The band gap, ionisation energy, surface energy and electron affinity shown here for 18 films that contain silicon come from PBE calculations run in CP2K.

| crystal | crystal structure | film | band gap (eV) | ionisation energy (eV) | surface energy (J/m²) | electron affinity (eV) |
|---|---|---|---|---|---|---|
| SiGeO4(110) | C222_1 | 15.2 Å | 3.9 | 8.3 | 0.90 | 4.44 |
| SiO2(001) | P4_12_12 | 5.3 Å | 3.2 | 8.1 | 1.87 | 4.82 |
| SiGeN2O(100) | P2_1 | 19.3 Å | 2.9 | 6.9 | 1.57 | 4.00 |
| LaTaSi2O8(100) | I-4m2 | 10.4 Å | 2.9 | 7.0 | 0.38 | 4.14 |
| ZrSiO4(100) | I-4m2 | 9.3 Å | 2.7 | 5.5 | 0.74 | 2.83 |
| MgSiN2(100) | Pna2_1 | 8.0 Å | 2.1 | 4.9 | 1.91 | 2.75 |
| SnSiO4(110) | I4_1/amd | 7.0 Å | 1.7 | 7.8 | 0.96 | 6.13 |
| TiSiO4(010) | Cmmm | 12.7 Å | 1.1 | 7.8 | 0.89 | 6.70 |
| Si5SnC2(010) | Cm | 3.6 Å | 0.9 | 5.0 | 0.86 | 4.16 |
| HfSiO4(110) | F-43m | 8.7 Å | 0.8 | 5.9 | 1.54 | 5.06 |
| HfSiC2(11-20) | R3m | 9.9 Å | 0.8 | 3.6 | 1.50 | 2.81 |
| Si4GeC(11-20) | P3m1 | 3.6 Å | 0.5 | 4.9 | 0.85 | 4.34 |
| CdSiN2(11-20) | R3m | 7.9 Å | 0.5 | 5.1 | 0.29 | 4.63 |
| SiSn2C(11-20) | P3m1 | 7.8 Å | 0.5 | 4.8 | 0.58 | 4.31 |
| Si5Ge2C(100) | I-4 | 10.5 Å | 0.4 | 4.8 | 1.34 | 4.39 |
| Si2GeC(11-20) | P3m1 | 7.1 Å | 0.4 | 4.8 | 0.80 | 4.38 |
| SiGe2Pb(11-20) | P3m1 | 10.4 Å | 0.3 | 4.5 | 0.60 | 4.19 |
| Si3Ge2Sn2C3(11-20) | R3m | 7.3 Å | 0.2 | 4.6 | 0.81 | 4.37 |

- In most cases, the crystals with a higher ionisation energy also show a larger band gap.
- HfSiO4(110) doesn't follow this tendency: its ionisation energy is higher than that of MgSiN2(100) (5.9 eV against 4.9 eV), yet its band gap is smaller (0.8 eV against 2.1 eV).
- Among these, SiGeO4(110) has the highest ionisation energy (8.3 eV) and HfSiC2(11-20) has the lowest ionisation energy (3.6 eV).